**Minimum direct gap and density for a set of crystals that contain oxygen**

In the following table, 13 crystals that contain oxygen are compared by their minimum direct gap and density, each value calculated with PBEsol in VASP.

```json
[
  {"crystal": "Ba4NaSb3O (I4/mcm)", "minimum direct gap (eV)": 0.9, "density (g/cm³)": 5.144},
  {"crystal": "Ti4Zn3SnO12 (Im-3)", "minimum direct gap (eV)": 1.3, "density (g/cm³)": 5.576},
  {"crystal": "SbNO (Cc)", "minimum direct gap (eV)": 1.6, "density (g/cm³)": 4.180},
  {"crystal": "Y2GaTlO6 (R3)", "minimum direct gap (eV)": 1.7, "density (g/cm³)": 6.982},
  {"crystal": "ZrHf2Ge2O10 (R3m)", "minimum direct gap (eV)": 2.1, "density (g/cm³)": 8.296},
  {"crystal": "KLiO2 (P6_3/mmc)", "minimum direct gap (eV)": 2.8, "density (g/cm³)": 2.454},
  {"crystal": "LiInSi2O6 (Pmm2)", "minimum direct gap (eV)": 3.0, "density (g/cm³)": 4.431},
  {"crystal": "CaHfAl2O6 (I-42m)", "minimum direct gap (eV)": 3.1, "density (g/cm³)": 6.313},
  {"crystal": "BaBiIO2 (Cmcm)", "minimum direct gap (eV)": 3.1, "density (g/cm³)": 6.769},
  {"crystal": "TiSi3O8 (C222)", "minimum direct gap (eV)": 3.3, "density (g/cm³)": 3.860},
  {"crystal": "PbCO3 (Pnma)", "minimum direct gap (eV)": 3.3, "density (g/cm³)": 6.674},
  {"crystal": "BaCaW2O8 (I-4)", "minimum direct gap (eV)": 4.2, "density (g/cm³)": 6.285},
  {"crystal": "Li3NbO4 (Pnma)", "minimum direct gap (eV)": 5.2, "density (g/cm³)": 3.192}
]
```

Here, minimum direct gap and density vary without any clear connection between them. The minimum direct gap spans from 0.9 eV for Ba4NaSb3O up to 5.2 eV for Li3NbO4. Calculations of this kind do not show whether all of these crystals can be made, and some of them exist only on paper.